## Crystals that contain oxygen compared by transverse speed of sound and shear modulus

Take 6 crystals that contain oxygen. Their transverse speed of sound and shear modulus were worked out with MACE-MPA-0 in MACE 0.3.16, and that is what the table shows. Keep in mind that the mean atomic mass is fixed by the formula and isn't calculated.

| crystal | mean atomic mass (u) | transverse speed of sound (km/s) | shear modulus (GPa) |
|---|---|---|---|
| La2TeSO2 (Aem2) | 78.25 | 2.25 | 31 |
| Sr2NbPbO6 (P4/mmm) | 57.13 | 2.90 | 52 |
| NaZr2BiO6 (R3) | 51.04 | 3.08 | 57 |
| AlInO3 (C2/m) | 37.96 | 3.54 | 65 |
| TiNbNO3 (P2_1) | 33.80 | 3.72 | 73 |
| NaLaTi2O6 (Fm-3m) | 35.36 | 4.56 | 103 |

NaLaTi2O6 comes out with the highest shear modulus in the table, 103 GPa, while La2TeSO2 has the lowest, 31 GPa. The ranking by shear modulus is identical to the ranking by transverse speed of sound for this whole table.